### Crystals that contain lithium: minimum direct gap, effective hole mass and mean nearest-neighbour distance

For 9 crystals that contain lithium I computed the minimum direct gap, effective hole mass and mean nearest-neighbour distance with rev-vdW-DF2 in CP2K 2026.2, and the results are collected in the table below.

```
crystal	structure	minimum direct gap (eV)	hole mass (mₑ)	mean nearest-neighbour distance (Å)
LiAuH2S2	Pm	0.7	0.4	1.725
LiGaSeS	I2_12_12_1	2.3	0.5	2.381
Li5PS4Cl2	Amm2	2.6	1.4	2.234
LiInSeS	I2_12_12_1	1.7	0.5	2.481
LiBS2	P3m1	1.1	0.9	1.971
LiCSN	R3m	4.7	1.3	1.485
LiBS2	I-42d	2.4	0.5	2.058
LiTeH	Pmc2_1	1.9	0.5	2.066
Li2SiO3	Cmc2_1	5.4	2.5	1.733
```

The effective hole mass spans from 0.4 mₑ for LiAuH2S2 up to 2.5 mₑ for Li2SiO3. On the whole, a larger minimum direct gap goes along with a larger effective hole mass in this set. One pair that goes against the trend is LiGaSeS and LiBS2 (P3m1). The minimum direct gap is 2.3 eV for LiGaSeS and 1.1 eV for LiBS2 (P3m1), while the effective hole mass is 0.5 mₑ and 0.9 mₑ, so the effective hole mass of LiGaSeS is smaller despite its larger minimum direct gap. Keep in mind that this kind of calculation says nothing about whether every one of these crystals can be made. Some are known only on paper.